# Table of surface energy and mean nearest-neighbour distance for films that contain indium

For 11 films that contain indium, the surface energy and mean nearest-neighbour distance listed here were obtained from calculations with SevenNet-0, carried out in SevenNet 0.13.0.

| crystal | crystal structure | film | surface energy (J/m²) | mean nearest-neighbour distance (Å) |
|---|---|---|---|---|
| InN(11-20) | wurtzite | 3.5 Å | 0.998 | 2.077 |
| YSc2In2N5(010) | Immm | 4.7 Å | 0.881 | 2.237 |
| AlInSbP(11-20) | P3m1 | 6.4 Å | 0.317 | 2.519 |
| GaInSbAs(11-20) | R3m | 8.6 Å | 0.379 | 2.563 |
| In2CuAu3(110) | P4mm | 10.0 Å | 0.355 | 2.798 |
| AlInBiSb(11-20) | R3m | 4.6 Å | 0.306 | 2.724 |
| In3Sb2P(010) | Imm2 | 6.7 Å | 0.293 | 2.675 |
| AlGa2In2As5(11-20) | R3m | 8.3 Å | 0.442 | 2.497 |
| In2Ag(100) | I4/mcm | 13.6 Å | 0.400 | 2.930 |
| InAlN2(010) | Pmn2_1 | 5.9 Å | 2.678 | 1.981 |
| In3Ni2(0001) | P-3m1 | 15.8 Å | 0.611 | 2.653 |

At the upper end of the range in surface energy stands InAlN2(010), with 2.678 J/m². At the lower end stands In3Sb2P(010), with 0.293 J/m². As a rule, the mean nearest-neighbour distance and the surface energy move in opposite directions in this table, although individual crystals may depart from this.

An exception is found in In2Ag(100) and AlInSbP(11-20). The mean nearest-neighbour distance of In2Ag(100) is larger (2.930 Å against 2.519 Å), but its surface energy, at 0.400 J/m², is higher than that of AlInSbP(11-20), at 0.317 J/m². In2CuAu3(110) and In3Sb2P(010) also run counter to the general trend: with 2.798 Å against 2.675 Å, In2CuAu3(110) has the larger mean nearest-neighbour distance, while its surface energy (0.355 J/m²) is higher than that of In3Sb2P(010) (0.293 J/m²). Of the crystals listed, 3 contain nitrogen. Their mean surface energy is 1.519 J/m², compared with 0.388 J/m² for the others.